The transverse speed of sound, lattice parameter a and density of states near the Fermi level given here for 8 crystals with the rock-salt structure are results of optB86b-vdW calculations run in VASP.

<table>
<tr><th>crystal</th><th>transverse speed of sound (km/s)</th><th>a (Å)</th><th>DOS within 0.2 eV of the Fermi level (states/eV per atom)</th></tr>
<tr><td>HfGe</td><td>2.21</td><td>5.417</td><td>0.27</td></tr>
<tr><td>TaGe</td><td>2.31</td><td>5.248</td><td>0.62</td></tr>
<tr><td>ZrGe</td><td>2.70</td><td>5.462</td><td>0.25</td></tr>
<tr><td>YAs</td><td>3.10</td><td>5.791</td><td>0.11</td></tr>
<tr><td>HfN</td><td>3.44</td><td>4.516</td><td>0.31</td></tr>
<tr><td>InN</td><td>3.45</td><td>4.679</td><td>0.01</td></tr>
<tr><td>YP</td><td>3.74</td><td>5.640</td><td>0.11</td></tr>
<tr><td>ScN</td><td>6.17</td><td>4.492</td><td>0.02</td></tr>
</table>

The highest transverse speed of sound in the table belongs to ScN, at 6.17 km/s, and the lowest to HfGe, at 2.21 km/s. In general, the density of states near the Fermi level is lower where the transverse speed of sound is higher. An exception appears when HfN is compared with ZrGe. With a transverse speed of sound of 3.44 km/s against 2.70 km/s, HfN has the higher transverse speed of sound, while its density of states near the Fermi level (0.31 states/eV per atom) is higher than that of ZrGe (0.25 states/eV per atom).